**Outward shift of the neighbours and maximum shift of a host atom across point defects in crystals that contain sulfur**

The table lists the outward shift of the neighbours and maximum shift of a host atom of 11 point defects in crystals that contain sulfur, calculated with PET-OMat-S in UPET.

| crystal | crystal structure | defect | mean outward shift of neighbours (Å) | max. shift of a host atom (Å) |
|---|---|---|---|---|
| Pb4SeS3 | Pm-3m | Se-on-S antisite, cell of 32 atoms | 0.048 | 0.049 |
| WS2 | – | S-on-W antisite, sheet, cell of 36 atoms | 0.066 | 0.084 |
| Pt4SeS7 | – | Pt vacancy (next to 6 S), sheet, cell of 35 atoms | 0.075 | 0.087 |
| ZrWS2 | Pmm2 | Zr-on-W antisite, cell of 32 atoms | 0.043 | 0.099 |
| ZnS | R3m | Zn vacancy (site 5 of 5), cell of 29 atoms | -0.016 | 0.106 |
| Zr2CS | P6_3/mmc | Zr vacancy, cell of 31 atoms | 0.108 | 0.108 |
| Zn3SeS2 | P3m1 | Se vacancy, cell of 23 atoms | -0.216 | 0.412 |
| CrCuS2 | R3m | S vacancy (6-fold site), cell of 27 atoms | -0.255 | 0.586 |
| Zn3BeSeS3 | R3m | S vacancy (next to 3 Be and 1 Zn), cell of 31 atoms | -0.030 | 0.943 |
| MgCdSeS | P3m1 | Se vacancy, cell of 35 atoms | -0.259 | 0.984 |
| Mg7ZnS8 | Cmmm | S vacancy (site 2 of 3), cell of 31 atoms | -0.097 | 1.219 |

Of all entries, the S vacancy in Mg7ZnS8 reaches the largest maximum shift of a host atom (1.219 Å), while the Se-on-S antisite in Pb4SeS3 stays at the smallest (0.049 Å). The table shows a tendency for the maximum shift of a host atom to decrease as the outward shift of the neighbours increases. The Zr vacancy in Zr2CS and the Se-on-S antisite in Pb4SeS3 go against this tendency: the Zr vacancy in Zr2CS has the larger outward shift of the neighbours (0.108 Å against 0.048 Å), yet its maximum shift of a host atom is larger (0.108 Å against 0.049 Å). Crystals that contain zinc (4 of them) reach a mean maximum shift of a host atom of 0.670 Å, against 0.285 Å for the rest.